## Density of states near the Fermi level and work function in films that contain molybdenum

The table lists the density of states near the Fermi level and work function of 8 films that contain molybdenum, calculated with PBEsol in GPAW 26.7.0 with local orbitals.

| crystal | crystal structure | film | DOS within 0.2 eV of the Fermi level (states/eV per atom) | work function (eV) |
|---|---|---|---|---|
| Pt2Mo(001) | – | 12 Å, Pt at the surface | 0.9 | 5.577 |
| Au2Pt4Mo3(001) | – | 12 Å, Au at the surface | 0.7 | 5.296 |
| PtMo(001) | Pmma | 4.9 Å | 0.9 | 5.255 |
| Ta3Mo3P2N4(10-10) | – | 7 Å, P at the surface | 0.6 | 5.050 |
| Ta3Mo3As2N4(10-10) | – | 7 Å, As at the surface | 0.6 | 4.907 |
| Ta2WMo(010) | Immm | 9.2 Å | 0.8 | 4.812 |
| TaMoN2(10-10) | – | 7 Å, N at the surface | 0.4 | 4.502 |
| MoC(11-20) | WC type | 5.8 Å | 0.5 | 4.329 |

In general, the work function increases with the density of states near the Fermi level, though not in every case. Ta2WMo(010) and Ta3Mo3P2N4(10-10) go against this. Ta2WMo(010) has the higher density of states near the Fermi level (0.8 states/eV per atom against 0.6 states/eV per atom), yet its work function, 4.812 eV, is smaller than that of Ta3Mo3P2N4(10-10), 5.050 eV. At 5.577 eV, the work function of Pt2Mo(001) is the largest in the table. At 4.329 eV, that of MoC(11-20) is the smallest.